# Crystals that contain manganese: net spin moment per atom and Fermi velocity

I calculated the net spin moment per atom and Fermi velocity of 14 crystals that contain manganese with r2SCAN in VASP, and the table below lists the results. The crystal structures were relaxed beforehand with PBEsol, not with the method used here.

```
crystal,net moment per atom (μB),mean Fermi velocity (×10⁵ m/s)
MnFeCo (P3m1),2.15,2.60
MnO (P4_2/mmc),1.78,3.36
MnCoNi2 (P2/m),1.60,3.10
MnCo2Sb (Heusler),1.50,8.38
MnSi (zinc blende),1.40,5.77
MnNiSb (half-Heusler),1.34,8.24
MnRh2Ge (Heusler),1.25,5.67
MnCo2Ge (Heusler),1.25,5.63
MnGaNi2 (Heusler),1.16,4.37
Mn2AlW (Heusler),0.93,2.19
MnZn3 (Cu3Au type),0.77,6.67
Mn3Si (Fm-3m),0.75,2.85
Mn3Al (I4/mmm),0.44,3.19
MnCo (WC type),0.00,3.21
```

MnFeCo has the largest net spin moment per atom in the table, 2.15 μB, and MnCo the smallest, 0.00 μB. I see no clear relation between the Fermi velocity and the net spin moment per atom in this table.